10 crystals that contain vanadium. Columns: densities of states near the Fermi level. Values calculated with PBE, run in SIESTA. Geometry from a prior relaxation with PBEsol. Mean atomic mass is not a calculated result. It follows from the formula.

| crystal | structure | DOS within 0.2 eV of the Fermi level (states/eV per atom) | mean atomic mass (u) |
|---|---|---|---|
| VSiC2 | P3m1 | 0.406 | 25.8 |
| TaVBe2B2 | P-6m2 | 0.127 | 45.3 |
| Hf4VCN4 | R3m | 0.426 | 83.3 |
| TiTa2VC4 | C2/m | 0.407 | 63.6 |
| HfTiVN3 | P3m1 | 0.478 | 53.2 |
| ZrTiVN3 | P3m1 | 0.493 | 38.7 |
| V3Ge | Cu3Au type | 1.165 | 56.4 |
| NbVO4 | Cmmm | 0.560 | 34.6 |
| VNF | Cmmm | 0.344 | 28.0 |
| TiVO4 | I-4m2 | 0.500 | 27.1 |

Mean atomic mass and density of states near the Fermi level show no consistent trend here. V3Ge has the highest density of states near the Fermi level in the table, 1.165 states/eV per atom. TaVBe2B2 has the lowest, 0.127 states/eV per atom.